Minimum direct gaps for a set of crystals that contain strontium: calculated values

For 19 crystals that contain strontium, the minimum direct gaps were calculated with TASK using GPAW. The results are collected in the following table. All calculations were performed on structures that had been relaxed beforehand with PBEsol. The mean atomic mass requires no calculation of the crystal, as it is fixed by the chemical formula.

```
crystal             structure  minimum direct gap (eV)  mean atomic mass (u)
SrZn2As2                P-3m1                    1.273                  73.6
SrZn2N2                 P-3m1                    1.558                  49.3
SrGa2As2               P2_1/c                    2.167                  75.4
SrMg2Bi2                P-3m1                    2.291                 110.8
Ba3SrSn4O12              Pmm2                    2.631                  58.3
BaSrTi2O6              P4/mmm                    2.715                  41.7
Sr2TiO4                I4/mmm                    2.959                  41.0
SrTiO3       cubic perovskite                    3.052                  36.7
SrTiO3                   P4mm                    3.113                  36.7
SrMg2Sb2                P-3m1                    3.132                  76.0
Sr3ZrTi2O9              P-3m1                    3.364                  39.6
SrMg2As2                P-3m1                    3.387                  57.2
Sr2HfTiO6               Fm-3m                    3.523                  49.8
BaSrHfTiO6               Pmm2                    3.572                  54.7
SrTe                rock salt                    3.805                 107.6
Sr2TiSnO6                I4/m                    4.037                  43.8
SrS                 rock salt                    4.407                  59.8
Sr2ZrHfO6              P4/mmm                    5.021                  54.1
SrCl2                fluorite                    7.794                  52.8
```

No clear relation between the mean atomic mass and the minimum direct gap can be seen in this table. The minimum direct gap decreases monotonically in the series SrMg2As2 3.387 eV, SrMg2Sb2 3.132 eV, SrMg2Bi2 2.291 eV, where only one element varies, down a group of the periodic table. At the two ends of the range in minimum direct gap are SrZn2As2, with 1.273 eV, and SrCl2, with 7.794 eV.